## Calculated minimum direct gaps of crystals that contain oxygen

For 17 crystals that contain oxygen, the minimum direct gaps were calculated with FLEUR MaX-R8.1 at the LDA level. The results are given in the table. The crystal structures had been relaxed beforehand with PBE+D3(BJ). Unlike the other quantities, the mean atomic mass follows from the composition alone and was not obtained from the calculations.

| crystal | structure | minimum direct gap (eV) | mean atomic mass (u) |
|---|---|---|---|
| LiAsO2 | P4mm | 1.57 | 28.5 |
| SbOF | P2_1/c | 2.90 | 52.3 |
| ZnO | zinc blende | 0.60 | 40.7 |
| GeO2 | P-3m1 | 3.02 | 34.9 |
| ScGaO3 | P3m1 | 1.65 | 32.5 |
| AlClO | Pmmn | 5.72 | 26.1 |
| YBiTeO2 | I4mm | 1.42 | 91.5 |
| LiLaO2 | P4/mmm | 0.91 | 44.5 |
| ZnO | wurtzite | 0.70 | 40.7 |
| TiHgCl2O2 | Pmm2 | 1.68 | 58.6 |
| ZnO | P4_2/mnm | 0.73 | 40.7 |
| ZnO | rock salt | 2.11 | 40.7 |
| SiCO4 | Cmmm | 2.58 | 17.3 |
| LaAlO3 | P3m1 | 2.58 | 42.8 |
| PbO | Pbcm | 2.12 | 111.6 |
| SnPbO2 | P4/nmm | 1.62 | 89.5 |
| LuScI2O2 | P4mm | 2.71 | 84.3 |

No systematic dependence of the minimum direct gap on the mean atomic mass can be discerned from these data.